# Calculated formation energy and density of crystals of space group P2

Calculated values of formation energy and density are given for 9 crystals of space group P2. All calculations were carried out in VASP at the r2SCAN level.

| crystal | formation energy (eV/atom) | density (g/cm³) |
|---|---|---|
| ZrTaWSi6 | −0.39 | 7.9 |
| ZrTiV4Si12 | −0.43 | 4.7 |
| HfTiMoSi6 | −0.46 | 6.3 |
| ZrWSn2Se4S4 | −0.70 | 5.2 |
| Hf3SnSe8 | −1.12 | 7.0 |
| Hf3SnS8 | −1.37 | 5.7 |
| V2GaInO8 | −2.28 | 5.5 |
| Si3GeO8 | −2.59 | 4.9 |
| Hf3SnO8 | −3.39 | 9.0 |

At the upper end of the range of density lies Hf3SnO8 with 9.0 g/cm³. At the lower end lies ZrTiV4Si12 with 4.7 g/cm³. In this table, the formation energy does not follow the density in any clear way. A mean density of 7.0 g/cm³ is obtained for the 4 crystals that contain hafnium, compared with 5.6 g/cm³ for the others.